# Crystals of space group P4/mmm: calculated minimum direct gaps

For 7 crystals of space group P4/mmm, we calculated the minimum direct gaps with LDA, using Elk, and collect the results in the following table. The geometries entering these calculations come from a prior relaxation with PBE. The column with the mean atomic mass contains no calculated values. These follow from the formula of each crystal.

```json
[
  {"crystal": "Rb2IBr", "minimum direct gap (eV)": 3.04, "mean atomic mass (u)": 94.44},
  {"crystal": "Sc2HfPbO6", "minimum direct gap (eV)": 0.99, "mean atomic mass (u)": 57.16},
  {"crystal": "Cs2IBr", "minimum direct gap (eV)": 3.37, "mean atomic mass (u)": 118.16},
  {"crystal": "LiGaO2", "minimum direct gap (eV)": 0.75, "mean atomic mass (u)": 27.17},
  {"crystal": "K2IBr", "minimum direct gap (eV)": 3.02, "mean atomic mass (u)": 71.25},
  {"crystal": "Ba2TiSnO6", "minimum direct gap (eV)": 1.93, "mean atomic mass (u)": 53.72},
  {"crystal": "HfTiPb2O6", "minimum direct gap (eV)": 1.63, "mean atomic mass (u)": 73.68}
]
```

Looking down the table, one sees that the mean atomic mass mostly follows the minimum direct gap: crystals with a larger minimum direct gap usually have a higher mean atomic mass. The trend does not hold for K2IBr and HfTiPb2O6. Although K2IBr has the larger minimum direct gap of the two (3.02 eV against 1.63 eV), its mean atomic mass is lower than that of HfTiPb2O6 (71.25 u against 73.68 u).